For 10 point defects in crystals that contain aluminium, the maximum shift of a host atom, outward shift of the neighbours and maximum gap near the Fermi level were calculated with PBE using GPAW. The results are collected in the following table.

```
crystal     crystal structure                                                    defect  max. shift of a host atom (Å)  mean outward shift of neighbours (Å)  max. gap near the Fermi level (eV)
Al2AsP                  P-4m2                        Al-on-P antisite, cell of 32 atoms                           0.23                                 0.144                                 0.2
Ga3AlAs4                   Pm                As vacancy (site 2 of 4), cell of 31 atoms                           0.55                                -0.196                                 0.3
AlB4P5                     Cm                 P vacancy (site 4 of 5), cell of 29 atoms                           0.40                                 0.308                                 0.3
GaAlAs2                  C222                As vacancy (site 2 of 2), cell of 23 atoms                           0.50                                -0.099                                 0.4
AlGa4As5                   Cm                As vacancy (site 3 of 5), cell of 29 atoms                           0.48                                -0.217                                 0.6
AlGa2As3                 Imm2                              Ga vacancy, cell of 29 atoms                           0.26                                -0.206                                 0.7
AlGa5Se6                    –  Se-on-Ga antisite (site 3 of 3), sheet, cell of 36 atoms                           0.67                                 0.214                                 0.7
AlGaAg2Te4                I-4                Ag vacancy (site 2 of 2), cell of 31 atoms                           0.21                                -0.197                                 0.8
AlGa3P4                  P3m1         Al-on-Ga antisite (site 3 of 3), cell of 32 atoms                           0.02                                -0.015                                 1.4
Al4SiGeS10             Pmn2_1                 S vacancy (site 5 of 8), cell of 31 atoms                           0.49                                -0.087                                 1.6
```

Sorting the crystals by maximum gap near the Fermi level does not bring out any consistent trend in the outward shift of the neighbours. The mean outward shift of the neighbours is 0.146 Å for the 3 crystals that contain phosphorus and -0.113 Å for all other crystals in the table.